For 16 crystals of space group P3m1, we calculated maximum atomic spin moments with LDA, using GPAW. The results are given in the following table. The crystal structures used here had been relaxed beforehand with rev-vdW-DF2. The mean atomic mass requires no calculation of the crystal. It is obtained from the formula alone.

| crystal | mean atomic mass (u) | max. spin moment of an atom (μB) |
|---|---|---|
| VMoSnSe6 | 82.2 | 1.018 |
| ZrVPtSe6 | 90.1 | 1.254 |
| HfVSeS3 | 67.4 | 1.044 |
| HfVPtSe6 | 99.8 | 1.250 |
| TiSi3SnC3 | 35.9 | 0.000 |
| VWSe2S2 | 76.1 | 0.537 |
| ZrTiVS6 | 42.5 | 0.977 |
| VSnTe3Se | 105.2 | 0.804 |
| VSiSnC | 52.4 | 1.575 |
| TiVPtSe6 | 85.3 | 1.138 |
| VSnSe3S | 73.1 | 1.172 |
| MnIn2GeTe5 | 110.6 | 3.728 |
| ZrVSnS6 | 50.4 | 1.055 |
| VWMo2Te8 | 120.6 | 0.718 |
| PdReSe2S2 | 85.8 | 0.614 |
| CrPCl | 39.5 | 2.153 |

The maximum atomic spin moment ranges from 0.000 μB for TiSi3SnC3 to 3.728 μB for MnIn2GeTe5. The mean atomic mass does not follow the maximum atomic spin moment in any evident way for this set of crystals. The series TiVPtSe6 1.138 μB, ZrVPtSe6 1.254 μB, HfVPtSe6 1.250 μB replaces one element by the next one down the same group, and the maximum atomic spin moment does not change in a single direction.